Calculated volume per atom and density of crystals of two elements

For 9 crystals of two elements, we calculated the volume per atom and density using PBE as implemented in VASP, and the results are collected here.

```
crystal               volume per atom (Å³)  density (g/cm³)
Ba3Si2 (P-3m1)                        39.1              4.0
NiPt (P4/mmm)                         13.4             15.7
RbSi2 (CdI2 type)                     27.4              2.9
BeTe2 (P6/mmm)                        25.3              5.8
YW3 (P4/mmm)                          18.1             14.7
CsH6 (P6/mmm)                         25.7              1.3
MgW (WC type)                         17.4              9.9
K3H (P6_3/mmc)                        48.4              1.0
Ta2Tl (antifluorite)                  22.8             13.7
```

The volume per atom and the density broadly move in opposite directions: where the volume per atom is larger, the density is mostly lower. The trend does not hold for Ba3Si2 and CsH6. Although Ba3Si2 has the larger volume per atom (39.1 Å³ versus 25.7 Å³), its density of 4.0 g/cm³ is higher than the 1.3 g/cm³ of CsH6. Although Ba3Si2 has the larger volume per atom, it is the denser of the two because its atoms are heavier on average, at 93.6 u against 19.9 u for CsH6. K3H shows the largest volume per atom in the table, at 48.4 Å³, while NiPt shows the smallest, at 13.4 Å³.